**A table of densities of states near the Fermi level for crystals with the cubic Laves structure**

In this example, FLEUR and PBE were used to calculate the densities of states near the Fermi level for 12 crystals with the cubic Laves structure, and the results are collected in the table below. As a preparation step, all crystal structures were relaxed with r2SCAN. Unlike the other columns, the mean atomic mass comes from the formula alone, not from the calculations.

| crystal | DOS within 0.2 eV of the Fermi level (states/eV per atom) | mean atomic mass (u) |
|---|---|---|
| LaPt2 | 0.390 | 176.4 |
| CaPt2 | 0.702 | 143.4 |
| CaIr2 | 0.953 | 141.5 |
| SrRh2 | 1.145 | 97.8 |
| TaV2 | 1.334 | 94.3 |
| ScSn2 | 1.238 | 94.1 |
| ScCd2 | 1.127 | 89.9 |
| CaPd2 | 0.567 | 84.3 |
| LaAl2 | 0.643 | 64.3 |
| LaMg2 | 0.957 | 62.5 |
| MgZn2 | 0.231 | 51.7 |
| ScAl2 | 0.614 | 33.0 |

In this set of crystals, the density of states near the Fermi level does not tell us much about the mean atomic mass. The two show no clear connection. The highest density of states near the Fermi level belongs to TaV2, at 1.334 states/eV per atom. At the other end sits MgZn2, whose density of states near the Fermi level of 0.231 states/eV per atom is the lowest in the table.